**Table of formation energy and shear modulus for crystals that contain germanium**

The table below lists the formation energy and shear modulus of 12 crystals that contain germanium. All values were calculated with SevenNet-l3i5 in SevenNet 0.13.0.

| crystal | structure | formation energy (eV/atom) | shear modulus (GPa) |
|---|---|---|---|
| HfGe3Sn4 | P3m1 | 0.188 | 8.9 |
| GePb2C | R3m | 0.976 | 10.3 |
| GeSeS | P4/mbm | −0.028 | 19.5 |
| Ge7C | P-43m | 0.277 | 19.6 |
| Si7Ge2Sn2C | Cm | 0.238 | 24.9 |
| Si6GeSn5 | P31m | 0.177 | 26.4 |
| SrGa2Ge2O8 | P-3 | −2.002 | 29.7 |
| GeCO4 | I-4 | −1.277 | 37.1 |
| CoNi3Si2Ge2 | Pm | −0.411 | 45.4 |
| CoNiCuGe2 | Pm | −0.238 | 49.9 |
| MnFeGe2 | P2_1 | −0.161 | 50.7 |
| ZrGeO4 | Cmmm | −2.384 | 98.5 |

The formation energy ranges from −2.384 eV/atom for ZrGeO4 to 0.976 eV/atom for GePb2C. Across most of the table, the crystals with a higher formation energy are the ones with a lower shear modulus.

One exception is MnFeGe2 compared with SrGa2Ge2O8: its formation energy is higher, −0.161 eV/atom against −2.002 eV/atom, but its shear modulus of 50.7 GPa is higher than the 29.7 GPa of SrGa2Ge2O8. Taken together, the 3 crystals in the table that contain oxygen have a mean formation energy of −1.888 eV/atom. For the other crystals, the mean is 0.113 eV/atom. Not every crystal considered here is necessarily one that can be made, and calculations like these do not settle the question. Some exist only on paper.